Computed distance to the site's neighbours and change in volume per atom of point defects in crystals that contain aluminium

I calculated the distance to the site's neighbours and change in volume per atom of 9 point defects in crystals that contain aluminium with LDA in CP2K. The results are in the table.

```
crystal,crystal structure,defect,mean distance to neighbours (Å),change in volume (%)
Al7Cu,C2/m,"14.3% Si, −3.6% biaxial strain in the (001) plane",2.73,-1.105
AlN,zinc blende,"Co-doped, cell of 54 atoms",1.92,0.188
AlGa2N3,Immm,6.67% C,2.07,0.857
Al5GaSb2P4,Cm,20% Mg,2.64,1.146
Al,fcc,3.7% Cd,2.85,1.529
Sc2AlGaN4,I-4,"In-doped, cell of 32 atoms",2.13,2.458
Al2InPN2,P3m1,"Ge-doped, cell of 24 atoms",2.30,4.903
AlGaIn2O6,P-6m2,16.7% F,1.96,6.265
Al2CoNi4Si3,Amm2,25% Ag,3.03,13.795
```

I see no clear link between the distance to the site's neighbours and the change in volume per atom here. The change in volume per atom is largest for Al2CoNi4Si3 with 25% Ag (13.795 %) and smallest for Al7Cu with 14.3% Si (-1.105 %).